# Table of elastic constant C12 and mean nearest-neighbour distance for crystals of space group I4mm

Here you find 10 crystals of space group I4mm with their elastic constant C12 and mean nearest-neighbour distance, each calculated with PET-OMAD-S in UPET.

| crystal | C12 (GPa) | mean nearest-neighbour distance (Å) |
|---|---|---|
| SrAgGe3 | 58.4 | 2.74 |
| Cu2AuPdSn2 | 93.6 | 2.65 |
| Hf2NbCN2 | 218.9 | 2.22 |
| Ti2NbCN2 | 216.6 | 2.10 |
| Mg4PbSe2S3 | 24.7 | 2.58 |
| Cu2AgAuSn2 | 73.4 | 2.68 |
| GaCuAg | 112.1 | 2.59 |
| SrMg2AlIn | 37.7 | 2.92 |
| Zr2NbCN2 | 212.7 | 2.23 |
| Zr2VCN2 | 185.4 | 2.12 |

You can see a tendency for the mean nearest-neighbour distance to be smaller where the elastic constant C12 is higher. The tendency breaks for Cu2AgAuSn2 and Mg4PbSe2S3. With 73.4 GPa against 24.7 GPa, the elastic constant C12 of Cu2AgAuSn2 is higher, yet its mean nearest-neighbour distance (2.68 Å) is larger than that of Mg4PbSe2S3 (2.58 Å).